## Band gap, electron affinity and ionisation energy in films that contain chlorine, calculated values

Below are 9 films that contain chlorine. For each, the table gives band gap, electron affinity and ionisation energy as calculated with HSE06@PBE in GPAW. The crystal structures come from an earlier relaxation with PBEsol.

| crystal | crystal structure | film | band gap (eV) | electron affinity (eV) | ionisation energy (eV) |
|---|---|---|---|---|---|
| CaCl2(311) | fluorite | 10.0 Å | 6.6 | 2.349 | 9.0 |
| SrCl2(111) | fluorite | 8.0 Å | 6.6 | 1.655 | 8.2 |
| RbCl(110) | CsCl type | 8.2 Å | 5.4 | 1.004 | 6.5 |
| GaCl2(001) | Pnna | 9.5 Å | 4.9 | 2.755 | 7.6 |
| PbCl2(010) | Pnma | 9.0 Å | 4.5 | 3.214 | 7.7 |
| Li2HCl(10-10) | R-3m | 3.8 Å | 4.3 | 1.989 | 6.3 |
| LiAgCl2(110) | P4/mmm | 5.3 Å | 3.2 | 3.293 | 6.5 |
| NaAgCl2(110) | P4/mmm | 11.0 Å | 3.0 | 3.202 | 6.2 |
| Cd2PCl(11-20) | – | 9 Å, P at the surface | 1.7 | 4.130 | 5.8 |

There is a tendency here. Crystals with a larger electron affinity usually have a smaller band gap. GaCl2(001) goes against this: its electron affinity is larger than that of Li2HCl(10-10) (2.755 eV against 1.989 eV), yet its band gap is larger (4.9 eV against 4.3 eV). For electron affinity, the top value is 4.130 eV, for Cd2PCl(11-20). The bottom value is 1.004 eV, for RbCl(110).